# Chromium-doped crystals: calculated change in volume per atom and gap between filled and empty levels

The table below lists the change in volume per atom and gap between filled and empty levels of 6 chromium-doped crystals, which I calculated with rev-vdW-DF2 in VASP.

```
crystal   crystal structure                                                              defect  change in volume (%)  gap between filled and empty levels (eV)
PtSnS4                 P3m1                                          Cr-doped, cell of 24 atoms                  −1.7                                       0.0
MoS2               P6_3/mmc                                          Cr-doped, cell of 24 atoms                  −1.2                                       0.6
WMoTeSe3               P3m1                                          Cr-doped, cell of 24 atoms                  −0.8                                       0.4
WMoO4                 P-6m2  Cr-doped, +2% biaxial strain in the (0001) plane, cell of 24 atoms                  −0.8                                       0.3
WMoTe4                P-6m2                                          Cr-doped, cell of 24 atoms                  −0.7                                       0.6
NiH2O2                P-3m1                                          Cr-doped, cell of 45 atoms                   1.1                                       0.0
```

Taking only the 3 crystals that contain tungsten, I got a mean gap between filled and empty levels of 0.4 eV. The others gave a mean of 0.2 eV. I could not see any clear link between the gap between filled and empty levels and the change in volume per atom in these results.